# Crystals of space group P6_3/mmc compared by volume per atom and maximum atomic spin moment

The table lists the volume per atom and maximum atomic spin moment of 9 crystals of space group P6_3/mmc, calculated with PBEsol in GPAW.

```json
[
  {"crystal": "TiP", "volume per atom (Å³)": 15.0, "max. spin moment of an atom (μB)": 0.1},
  {"crystal": "Co3W", "volume per atom (Å³)": 11.2, "max. spin moment of an atom (μB)": 0.3},
  {"crystal": "NbCo2", "volume per atom (Å³)": 12.3, "max. spin moment of an atom (μB)": 0.6},
  {"crystal": "BaCoO3", "volume per atom (Å³)": 12.9, "max. spin moment of an atom (μB)": 0.8},
  {"crystal": "Mn3W2Si", "volume per atom (Å³)": 12.4, "max. spin moment of an atom (μB)": 1.2},
  {"crystal": "CoNi3", "volume per atom (Å³)": 10.5, "max. spin moment of an atom (μB)": 1.8},
  {"crystal": "MnSi", "volume per atom (Å³)": 16.1, "max. spin moment of an atom (μB)": 2.1},
  {"crystal": "BaSrMn2O6", "volume per atom (Å³)": 12.1, "max. spin moment of an atom (μB)": 2.6},
  {"crystal": "MnNi2Sb", "volume per atom (Å³)": 14.0, "max. spin moment of an atom (μB)": 3.5}
]
```

Knowing the volume per atom of a crystal in this table tells us little about its maximum atomic spin moment. The smallest maximum atomic spin moment belongs to TiP (0.1 μB), the largest maximum atomic spin moment to MnNi2Sb (3.5 μB). NbCo2 and BaSrMn2O6 have nearly the same volume per atom (12.3 Å³ and 12.1 Å³) but clearly different maximum atomic spin moments (0.6 μB and 2.6 μB).